The table below lists the change in volume per atom and distance to the site's neighbours of 9 point defects in crystals that contain nitrogen. I calculate all values with PET-OMAD-S in UPET.

<table>
<tr><th>crystal</th><th>crystal structure</th><th>defect</th><th>change in volume (%)</th><th>mean distance to neighbours (Å)</th></tr>
<tr><td>AlGaInN3</td><td>P3m1</td><td>16.7% Ge</td><td>-0.38</td><td>1.90</td></tr>
<tr><td>ScAlN2</td><td>R-3m</td><td>Sn-doped, cell of 28 atoms</td><td>2.87</td><td>2.17</td></tr>
<tr><td>Hf2Nb2PC2N</td><td>I4/mmm</td><td>B-doped, cell of 32 atoms</td><td>0.86</td><td>2.25</td></tr>
<tr><td>ZrHfN2</td><td>C2/m</td><td>25% C</td><td>2.02</td><td>2.26</td></tr>
<tr><td>WN</td><td>WC type</td><td>12.5% O, +0.8% biaxial strain in the (0001) plane</td><td>1.73</td><td>2.29</td></tr>
<tr><td>Zr4C3N</td><td>R-3m</td><td>6.25% Hf</td><td>-0.23</td><td>2.32</td></tr>
<tr><td>ZrHfTaN3</td><td>P3m1</td><td>8.33% O</td><td>0.14</td><td>2.32</td></tr>
<tr><td>KCSN</td><td>Pbcm</td><td>25% Ca</td><td>-6.36</td><td>2.49</td></tr>
<tr><td>ZrHfCN</td><td>R3m</td><td>Se-doped, cell of 28 atoms</td><td>4.78</td><td>2.52</td></tr>
</table>

Between the distance to the site's neighbours and the change in volume per atom, this table shows no clear relation. The mean distance to the site's neighbours is 2.40 Å among the crystals that contain carbon (there are 4) and 2.19 Å among the others.